For 10 films with (11-20) faces that contain boron, the density of states near the Fermi level and mean nearest-neighbour distance were calculated with r2SCAN in VASP, and the results are collected in the table.

```json
[
  {"crystal": "MoB2(11-20)", "crystal structure": "P6/mmm", "film": "7.5 Å", "DOS within 0.2 eV of the Fermi level (states/eV per atom)": 0.64, "mean nearest-neighbour distance (Å)": 1.940},
  {"crystal": "SrHfB2C2(11-20)", "crystal structure": "P-3m1", "film": "4.4 Å", "DOS within 0.2 eV of the Fermi level (states/eV per atom)": 0.47, "mean nearest-neighbour distance (Å)": 1.960},
  {"crystal": "YB2(11-20)", "crystal structure": "P6/mmm", "film": "6.5 Å", "DOS within 0.2 eV of the Fermi level (states/eV per atom)": 0.44, "mean nearest-neighbour distance (Å)": 1.923},
  {"crystal": "ZrBeB(11-20)", "crystal structure": "P-6m2", "film": "8.5 Å", "DOS within 0.2 eV of the Fermi level (states/eV per atom)": 0.43, "mean nearest-neighbour distance (Å)": 2.095},
  {"crystal": "ZrB2(11-20)", "crystal structure": "P6/mmm", "film": "6.3 Å", "DOS within 0.2 eV of the Fermi level (states/eV per atom)": 0.36, "mean nearest-neighbour distance (Å)": 2.001},
  {"crystal": "HfB2(11-20)", "crystal structure": "P6/mmm", "film": "6.3 Å", "DOS within 0.2 eV of the Fermi level (states/eV per atom)": 0.33, "mean nearest-neighbour distance (Å)": 1.996},
  {"crystal": "ScBC(11-20)", "crystal structure": "P6_3/mmc", "film": "8.7 Å", "DOS within 0.2 eV of the Fermi level (states/eV per atom)": 0.31, "mean nearest-neighbour distance (Å)": 1.906},
  {"crystal": "AlB2(11-20)", "crystal structure": "P6/mmm", "film": "4.5 Å", "DOS within 0.2 eV of the Fermi level (states/eV per atom)": 0.30, "mean nearest-neighbour distance (Å)": 1.905},
  {"crystal": "TaB2(11-20)", "crystal structure": "P6/mmm", "film": "7.7 Å", "DOS within 0.2 eV of the Fermi level (states/eV per atom)": 0.22, "mean nearest-neighbour distance (Å)": 1.981},
  {"crystal": "AlBSb2(11-20)", "crystal structure": "R3m", "film": "6.0 Å", "DOS within 0.2 eV of the Fermi level (states/eV per atom)": 0.18, "mean nearest-neighbour distance (Å)": 2.256}
]
```

The highest density of states near the Fermi level in the table belongs to MoB2(11-20) (0.64 states/eV per atom), the lowest to AlBSb2(11-20) (0.18 states/eV per atom). Knowing the mean nearest-neighbour distance of a crystal in this table says little about its density of states near the Fermi level.